Table of formation energies for crystals that contain palladium

The following table covers 8 crystals that contain palladium. The formation energies given there were calculated in GPAW 26.7.0 with PBE. The mean atomic mass follows from the formula alone and was not calculated.

| crystal | structure | formation energy (eV/atom) | mean atomic mass (u) |
|---|---|---|---|
| CaZrPd6Si4 | P6/mmm | −0.594 | 73.5 |
| ZrPd3Si2Ge2 | Pm | −0.407 | 76.5 |
| CaPd2Si2 | I4/mmm | −0.777 | 61.8 |
| Pd6SiGe2 | P-6 | −0.572 | 90.2 |
| Pd5Pt3Si4Ge4 | Cm | −0.524 | 95.0 |
| NbPd2MoSi2 | Pmn2_1 | −0.532 | 76.3 |
| PdRu4 | P-3m1 | 0.022 | 102.1 |
| Cu2PdRh3 | P-62m | 0.097 | 90.4 |

The highest formation energy belongs to Cu2PdRh3 (0.097 eV/atom), and the lowest formation energy to CaPd2Si2 (−0.777 eV/atom). The formation energy and the mean atomic mass tend to rise together: crystals with a higher formation energy mostly show a higher mean atomic mass. An exception can be seen in ZrPd3Si2Ge2, whose formation energy (−0.407 eV/atom) is higher than that of Pd6SiGe2 (−0.572 eV/atom), while its mean atomic mass (76.5 u) is lower than that of Pd6SiGe2 (90.2 u).